### Calculated linear thermal expansion coefficient at 300 K and longitudinal speed of sound of crystals of space group R-3m

This table gives the linear thermal expansion coefficient at 300 K and longitudinal speed of sound of 10 crystals of space group R-3m. All values were calculated with PET-OMAD-S using UPET.

| crystal | linear thermal expansion at 300 K (×10⁻⁶/K) | longitudinal speed of sound (km/s) |
|---|---|---|
| Al4C3 | 6 | 10.08 |
| ZrNb2B6 | 7 | 8.74 |
| Ta2AlB6 | 7 | 6.96 |
| AlNi | 14 | 6.12 |
| NaScSe2 | 18 | 4.42 |
| KYSe2 | 17 | 4.12 |
| RbLuS2 | 19 | 3.70 |
| K3Cu3P2 | 37 | 3.60 |
| TlBiS2 | 24 | 3.08 |
| BaZn | 22 | 2.88 |

The longitudinal speed of sound and the linear thermal expansion coefficient at 300 K mostly move in opposite directions in this table: a higher longitudinal speed of sound usually goes with a smaller linear thermal expansion coefficient at 300 K. This does not hold for K3Cu3P2 and BaZn. Although the longitudinal speed of sound of K3Cu3P2 is higher (3.60 km/s compared with 2.88 km/s), its linear thermal expansion coefficient at 300 K of 37 ×10⁻⁶/K is larger than the 22 ×10⁻⁶/K of BaZn. I find a mean longitudinal speed of sound of 7.72 km/s for the 3 crystals that contain aluminium, and 4.36 km/s for the rest.